The table lists 8 crystals that contain sulfur with their band gap and minimum optical phonon frequency. All values were calculated with SCAN in VASP.

\begin{tabular}{lrrr}
\hline
crystal & structure & band gap (eV) & min. optical phonon at Γ (cm⁻¹) \\
\hline
BaTiS3 & R3m & 0.493 & 88.6 \\
Ba3SeS2 & P-6m2 & 2.455 & 61.9 \\
MgCdTeS & P3m1 & 1.104 & 59.8 \\
CdS & wurtzite & 1.564 & 43.6 \\
HgS & wurtzite & 0.000 & 33.7 \\
Pb2SeS & P4/mmm & 0.469 & -53.8 \\
Pb2TeS & P4/mmm & 0.154 & -128.4 \\
Sn2TeS & P4/mmm & 0.000 & -144.9 \\
\hline
\end{tabular}

On the whole, a crystal with a larger band gap also has a higher minimum optical phonon frequency. This is a tendency, not a law. CdS and BaTiS3 break the pattern. With 1.564 eV against 0.493 eV, CdS has the larger band gap. Its minimum optical phonon frequency of 43.6 cm⁻¹ is lower than the 88.6 cm⁻¹ of BaTiS3. The minimum optical phonon frequency ranges from -144.9 cm⁻¹ for Sn2TeS to 88.6 cm⁻¹ for BaTiS3. Some frequencies in the table are negative. By convention these are imaginary frequencies. Where one appears, the structure is not stable in this form.